Computed electron affinity and band gap for sheets that contain selenium

Here are the electron affinity and band gap of 9 sheets that contain selenium. None of these values is taken from experiment: each comes from my own vdW-DF-cx calculation in VASP 6.6.1. I did not relax the structures again, as this had been done beforehand with PBE+D3(BJ).

| crystal | form | electron affinity (eV) | band gap (eV) |
|---|---|---|---|
| GeAsSe | 3 layers | 4.1 | 1.538 |
| Al2TeSe | 2 layers | 4.0 | 1.416 |
| WSe2 | 2 layers | 3.8 | 1.245 |
| WMoSe4 | 4 layers | 4.2 | 0.868 |
| In2SeS | 4 layers | 4.9 | 0.808 |
| SnSe2 | single layer | 5.3 | 0.718 |
| ZrHf2Se6 | 2 layers | 5.2 | 0.323 |
| GeSn2Se6 | 3 layers | 5.6 | 0.250 |
| PtSe2 | 2 layers | 4.7 | 0.185 |

In most cases, the crystal with the larger electron affinity has the smaller band gap. The tendency does not hold for SnSe2 and PtSe2: although the electron affinity of SnSe2 (5.3 eV) is larger than that of PtSe2 (4.7 eV), the band gap of SnSe2 (0.718 eV) is larger than that of PtSe2 (0.185 eV). The band gap is largest for GeAsSe, with 1.538 eV, and smallest for PtSe2, with 0.185 eV.